# Point defects in crystals that contain aluminium: substitution energy, change in volume per atom and density of states near the Fermi level

The table below lists 9 point defects in crystals that contain aluminium with their substitution energy, change in volume per atom and density of states near the Fermi level, all calculated with PBEsol in GPAW.

```
crystal   crystal structure                                                              defect  substitution energy (eV)  change in volume (%)  DOS within 0.4 eV of the Fermi level (states/eV per atom)
Ti2AlC             P6_3/mmc                                           P-doped, cell of 32 atoms                     0.960                   2.6                                                      0.429
Ti2Al9W              P4/mmm                                          Zr-doped, cell of 24 atoms                    -0.350                   1.6                                                      0.577
TiNbAlC               P-6m2                                          Hg-doped, cell of 32 atoms                     0.361                   0.8                                                      0.348
TiAlCu2             Heusler                                          Nb-doped, cell of 32 atoms                     0.908                   0.5                                                      0.495
AlRh3              P6_3/mmc                                          Ga-doped, cell of 24 atoms                     0.599                   0.1                                                      0.990
TaNbAl6                C2/m                                          Ga-doped, cell of 24 atoms                     0.001                   0.0                                                      0.169
TiNbAl10               P312                                          Zn-doped, cell of 36 atoms                     0.512                  -0.2                                                      0.630
Li3Al2                 R-3m  Fe-doped, +1% biaxial strain in the (0001) plane, cell of 35 atoms                     1.531                  -0.6                                                      0.311
Al                      hcp                                          Mn-doped, cell of 48 atoms                    -0.104                  -1.1                                                      0.422
```

The largest change in volume per atom in the table belongs to P-doped Ti2AlC (2.6 %), and the smallest to Mn-doped Al (-1.1 %). In this table there is no clear relation between the change in volume per atom and the density of states near the Fermi level. On average, the change in volume per atom is 1.1 % for the 5 crystals that contain titanium and -0.4 % for all others.

Defect energies are given for neutral defects, with atoms exchanged with the pure elements.